Crystals of space group Pmm2: density, mean nearest-neighbour distance and formation energy

The table below lists the density, mean nearest-neighbour distance and formation energy of 13 crystals of space group Pmm2, all calculated with MACE-MPA-0 in MACE.

| crystal | density (g/cm³) | mean nearest-neighbour distance (Å) | formation energy (eV/atom) |
|---|---|---|---|
| Na2CdGeO4 | 5.089 | 2.1267 | -1.477 |
| Ca2NbBiO6 | 4.584 | 2.0700 | -2.467 |
| Ta2NbAlCN3 | 10.485 | 2.1268 | -0.790 |
| Si3Ge4Sn | 4.401 | 2.4413 | 0.058 |
| Al3SbAsP3 | 3.327 | 2.4271 | -0.319 |
| HfTa3Se3O5 | 8.902 | 2.1752 | -2.046 |
| AlSb3As4 | 5.514 | 2.6427 | -0.028 |
| Nb2CN | 7.788 | 2.2498 | -0.615 |
| Pd5Re3 | 15.118 | 2.7211 | 0.022 |
| Sr2ZrSnO6 | 5.570 | 2.2007 | -2.846 |
| TaNb2WC4 | 10.973 | 2.2371 | -0.203 |
| Li2CdSiO4 | 4.704 | 1.9078 | -2.009 |
| KNaTaNbO6 | 5.460 | 2.0941 | -2.694 |

The mean nearest-neighbour distance ranges from 1.9078 Å for Li2CdSiO4 up to 2.7211 Å for Pd5Re3. As a rule of thumb for this table, a higher formation energy goes along with a larger mean nearest-neighbour distance, though not in every case. One exception to this is Li2CdSiO4, which has a higher formation energy than Sr2ZrSnO6 (-2.009 eV/atom against -2.846 eV/atom), yet its mean nearest-neighbour distance of 1.9078 Å is smaller than the 2.2007 Å of Sr2ZrSnO6. The same happens with Na2CdGeO4 and HfTa3Se3O5: although the formation energy of Na2CdGeO4 is higher (-1.477 eV/atom compared with -2.046 eV/atom), the mean nearest-neighbour distance of Na2CdGeO4 is smaller, at 2.1267 Å against 2.1752 Å for HfTa3Se3O5. It should be kept in mind that some of these crystals exist only on paper, and calculations like these cannot show whether they can be made.